# Calculated volume per atom and band gap for crystals that contain oxygen

The table lists the volume per atom and band gap of 11 crystals that contain oxygen, calculated with r2SCAN+D4 in the unnamed plane-wave code.

```
crystal	volume per atom (Å³)	band gap (eV)
Li3Al2GaO6 (C2/m)	8.2	6.2
Mg3ZnO4 (Cmmm)	9.3	4.3
LaGaO3 (Imma)	11.7	4.2
LiBiO3 (R-3)	12.3	1.8
Na2SO4 (Fddd)	12.3	6.0
ZnCdO2 (P3m1)	13.8	0.4
In2O3 (P-4m2)	14.0	0.0
BiO2 (C2/c)	14.1	1.7
ZnHgO2 (P3m1)	14.1	0.0
Ba2LuCu3O6 (P4/mmm)	14.4	0.0
Ba2Cu2O3 (C2/m)	20.9	2.2
```

Across the table, band gap and volume per atom mostly move in opposite directions, a larger band gap usually meaning a smaller volume per atom. Despite a band gap of 2.2 eV, larger than the 0.0 eV of In2O3, Ba2Cu2O3 has a volume per atom of 20.9 Å³, which is larger than the 14.0 Å³ of In2O3.